Below you find the effective electron mass and band gap for 10 crystals that contain barium. The numbers are calculated values. We used LDA in SIESTA. The geometry of each crystal was relaxed earlier, using r2SCAN. The mean atomic mass is not a calculated result. It follows from the formula.

| crystal | structure | mean atomic mass (u) | electron mass (mₑ) | band gap (eV) |
|---|---|---|---|---|
| Ba2NF | P-3m1 | 76.9 | 0.6 | 1.46 |
| BaSn2PbO6 | P4/mmm | 67.8 | 0.2 | 0.68 |
| BaSrHf2O6 | Fm-3m | 67.8 | 0.5 | 3.49 |
| BaSrHf2O6 | P4/mmm | 67.8 | 0.4 | 3.48 |
| BaZr2PbO6 | Pmm2 | 62.3 | 0.7 | 3.19 |
| Ba3Zr2HfO9 | P4/mmm | 61.1 | 0.5 | 3.07 |
| Ba2ZrSnO6 | Fm-3m | 58.1 | 0.5 | 3.81 |
| Ba3HfTi2O9 | Amm2 | 55.3 | 0.8 | 2.47 |
| BaCaSn2O6 | P4/mmm | 51.1 | 0.2 | 0.84 |
| BaSrZr2O6 | P4/mmm | 50.3 | 0.5 | 3.07 |

- The band gap spans a range from 0.68 eV for BaSn2PbO6 to 3.81 eV for Ba2ZrSnO6.
- There is no clear link between the effective electron mass and the band gap here.
- The mean band gap is 3.29 eV for the 4 crystals that contain zirconium. It is 2.07 eV for all the others.

These results say nothing about whether each crystal can be made. Some of them exist only on paper.